## Calculated bulk modulus and density: crystals that contain sulfur

Here you find 11 crystals that contain sulfur. For each of them, the bulk modulus and density were calculated with LDA in CP2K 2026.2, and the table shows the results.

| crystal | bulk modulus (GPa) | density (g/cm³) |
|---|---|---|
| Na3PS4 (I-43m) | 32.6 | 2.404 |
| Al2SeS (R3m) | 33.8 | 3.067 |
| SnPbSeS (Pmm2) | 52.2 | 7.122 |
| Mo2TeSe2S (R3m) | 53.9 | 7.009 |
| SnPb2TeS2 (C2/m) | 57.1 | 7.572 |
| Hg4SeS3 (P-43m) | 62.9 | 7.928 |
| CdS (wurtzite) | 64.2 | 4.910 |
| CrMoS4 (P-6m2) | 67.0 | 4.767 |
| Cd3PbS4 (Pm-3m) | 79.2 | 6.742 |
| GaInS3 (R32) | 91.7 | 4.769 |
| SeS3 (Im-3m) | 96.7 | 4.151 |

The density and the bulk modulus vary here without any evident relation to each other. Of all crystals in the table, SeS3 has the highest bulk modulus (96.7 GPa), and Na3PS4 has the lowest bulk modulus (32.6 GPa).